# Table of lattice parameter a and density for crystals with the bcc structure

The data set covers 8 crystals with the bcc structure. For each of them the lattice parameter a and density were calculated in GPAW 26.7.0 with LDA, and the results are listed in the table.

| crystal | a (Å) | density (g/cm³) |
|---|---|---|
| W | 3.131 | 19.9 |
| Cd | 3.425 | 9.3 |
| Sn | 3.711 | 7.7 |
| V | 2.928 | 6.7 |
| Ba | 4.786 | 4.2 |
| Be | 2.471 | 2.0 |
| Ca | 4.229 | 1.8 |
| Li | 3.360 | 0.6 |

The lattice parameter a ranges from 2.471 Å for Be up to 4.786 Å for Ba. The densities do not follow the lattice parameters a in any clear way across this set. With lattice parameters a of 3.425 Å and 3.360 Å, Cd and Li are almost alike in this respect, yet their densities differ clearly, at 9.3 g/cm³ and 0.6 g/cm³.